# Overview of the calculated change in volume per atom and distance to the site's neighbours of point defects in crystals that contain indium

The change in volume per atom and distance to the site's neighbours reported here for 10 point defects in crystals that contain indium are calculated values. They were obtained with the unnamed plane-wave code, using PBEsol.

```
crystal     crystal structure                      defect  change in volume (%)  mean distance to neighbours (Å)
AlGa2InSe6                 R3  Co-doped, cell of 30 atoms                 -2.06                           2.4028
Ga2In6As7P                 Pm  Zn-doped, cell of 32 atoms                 -0.48                           2.4488
GaInSb2                  P3m1  Cd-doped, cell of 36 atoms                 -0.47                           2.7518
ScInS2               P6_3/mmc   P-doped, cell of 32 atoms                 -0.45                           2.6214
Al2In5P7                  R3m  Si-doped, cell of 42 atoms                 -0.22                           2.3618
InNi3              Cu3Au type  Sb-doped, cell of 32 atoms                 -0.16                           2.5876
Ga5In2P7                 Imm2  Hf-doped, cell of 28 atoms                 -0.08                           2.4820
In2O3                    Ia-3   N-doped, cell of 40 atoms                  0.36                           2.2130
In4CuAg                  I422                    12.5% Mg                  0.39                           2.8717
InN               zinc blende  Hg-doped, cell of 32 atoms                  0.52                           2.2655
```

With 2.8717 Å, In4CuAg with 12.5% Mg has the largest distance to the site's neighbours of all crystals in the table, whereas the distance to the site's neighbours of N-doped In2O3 is smallest, at 2.2130 Å. For the crystals in the table, the change in volume per atom gives no clear indication of the distance to the site's neighbours.